For 7 crystals of space group P1, the Debye temperature and mean nearest-neighbour distance were calculated with PET-MAD-S 1.6 using UPET 0.3.1. The results are tabulated below.

| crystal | elastic Debye temperature (K) | mean nearest-neighbour distance (Å) |
|---|---|---|
| Mg4Si3GeN8 | 818.29 | 1.8318 |
| ZrW3O8 | 504.84 | 2.0152 |
| Hf2NbWO8 | 446.68 | 2.0519 |
| Ga2BSbP2 | 439.99 | 2.1761 |
| Zn2Ge2SbAsP2 | 331.45 | 2.4000 |
| Ga4In4As3P5 | 315.26 | 2.4437 |
| Si3Ge5SnPb | 304.85 | 2.4628 |

Sorted by mean nearest-neighbour distance, the crystals stood in exactly the reverse order of their sorting by Debye temperature, without exception. Of the crystals in the table, Si3Ge5SnPb had the largest mean nearest-neighbour distance (2.4628 Å) and Mg4Si3GeN8 the smallest mean nearest-neighbour distance (1.8318 Å).